# Computed density of states near the Fermi level and maximum shift of a host atom for point defects in crystals that contain tin

We calculated the density of states near the Fermi level and maximum shift of a host atom of 12 point defects in crystals that contain tin with rVV10 in the unnamed code. The results are collected in the table.

```
crystal,crystal structure,defect,DOS within 0.4 eV of the Fermi level (states/eV per atom),max. shift of a host atom (Å)
SnPbTeSe2,R3m,"Pb-on-Sn antisite, cell of 35 atoms",0.52,0.17
TiPt2SnSe8,P3m1,"Sn-on-Pt antisite (site 1 of 2), cell of 36 atoms",0.29,0.18
GeSn5C4,R3m,"Sn vacancy (site 5 of 5), cell of 29 atoms",0.26,0.33
MoSnSe2S2,P3m1,"Se-on-Sn antisite (next to 6 Se), cell of 36 atoms",0.24,0.33
Ge2SnSb2Te6,R3m,"Te vacancy (site 6 of 6), cell of 32 atoms",0.34,0.41
Sn3Te4,R-3m,"Te interstitial, cell of 29 atoms",0.47,0.41
VPtSnS6,Cm,"V interstitial, cell of 28 atoms",0.38,0.43
Ta2Sn3Se10,C2/m,"Ta vacancy, cell of 29 atoms",0.36,0.44
Nb2Sn2SeS7,P3m1,"Nb vacancy (next to 3 S and 3 Se), cell of 35 atoms",0.29,0.50
Sn2TeSeS2,P1,"Se vacancy (site 1 of 2), cell of 23 atoms",0.33,0.56
TaSn2Se4S2,P3m1,"Se vacancy (site 3 of 4), cell of 35 atoms",0.34,0.69
VSnTe4,P2/m,"C interstitial, cell of 25 atoms",0.69,0.69
```

In this table, the density of states near the Fermi level and the maximum shift of a host atom show no clear relation.